Calculations with PBE in the unnamed code gave defect formation energy, gap between filled and empty levels and maximum shift of a host atom for 11 point defects in crystals that contain germanium. The results are listed below.

| crystal | crystal structure | defect | defect formation energy (eV) | gap between filled and empty levels (eV) | max. shift of a host atom (Å) |
|---|---|---|---|---|---|
| CdCu2GeSe4 | I-42m | Ge vacancy, cell of 31 atoms | 2.479 | 0.0 | 0.26 |
| ZrGeTe4 | Cmc2_1 | Te vacancy (site 1 of 4), cell of 35 atoms | 0.548 | 0.6 | 0.65 |
| SiGe3 | R-3m | Ge-on-Si antisite, cell of 72 atoms | -0.059 | 0.3 | 0.05 |
| Si3Ge4Sn | P-4m2 | Si interstitial, cell of 33 atoms | 3.197 | 0.0 | 0.17 |
| Si10GeC | Cm | Si vacancy (site 9 of 10), cell of 35 atoms | 2.970 | 0.0 | 0.57 |
| SiGe4Sn3 | Cm | Sn vacancy (site 3 of 3), cell of 31 atoms | 1.438 | 0.0 | 0.61 |
| Si3Ge2 | Imm2 | Si vacancy (site 1 of 6), cell of 29 atoms | 3.476 | 0.0 | 0.23 |
| Si2GeN4 | Imma | Si vacancy (4-fold site), cell of 27 atoms | 8.966 | 0.0 | 0.44 |
| Si3Ge3Sn2 | Cm | Si vacancy (site 1 of 3), cell of 31 atoms | 1.495 | 0.0 | 0.59 |
| SiGe3O8 | P2/m | Si-on-Ge antisite (site 2 of 2), cell of 48 atoms | -2.875 | 1.9 | 0.09 |
| Si2GeO6 | C2 | F interstitial, cell of 37 atoms | 0.506 | 0.5 | 0.57 |

Crystals with a higher defect formation energy mostly have a smaller gap between filled and empty levels. The Te vacancy in ZrGeTe4 does not follow this. Its defect formation energy is higher than that of the Ge-on-Si antisite in SiGe3, 0.548 eV against -0.059 eV. Yet its gap between filled and empty levels is larger: 0.6 eV against 0.3 eV. The defect formation energy is highest for the Si vacancy in Si2GeN4 (8.966 eV) and lowest for the Si-on-Ge antisite in SiGe3O8 (-2.875 eV). The defects carry no charge. Their energies assume atoms are exchanged with the pure elements.